# Overview of formation energy and effective hole mass for crystals that contain indium

The table below lists the formation energy and effective hole mass of 6 crystals that contain indium, all calculated with optB88-vdW in SIESTA.

\begin{tabular}{lrrr}
\hline
crystal & structure & formation energy (eV/atom) & hole mass (mₑ) \\
\hline
Sc2GaInO6 & R3 & -2.9795 & 3.149 \\
Sc2AlInN4 & Cmmm & -1.5419 & 0.286 \\
NaMn2InSe4 & I-42m & -0.6433 & 1.614 \\
Ga2In2Se3S & P3m1 & -0.6009 & 0.122 \\
InCu7O4 & C2/m & -0.5164 & 1.339 \\
AlIn2AsP2 & P3m1 & -0.3476 & 0.112 \\
\hline
\end{tabular}

There is a rough trend that the formation energy is lower where the effective hole mass is larger. NaMn2InSe4 and Sc2AlInN4 go the other way. Although the effective hole mass of NaMn2InSe4 (1.614 mₑ) is larger than that of Sc2AlInN4 (0.286 mₑ), the formation energy of NaMn2InSe4 (-0.6433 eV/atom) is higher than that of Sc2AlInN4 (-1.5419 eV/atom). In terms of effective hole mass, AlIn2AsP2 sits at the low end with 0.112 mₑ and Sc2GaInO6 at the high end with 3.149 mₑ.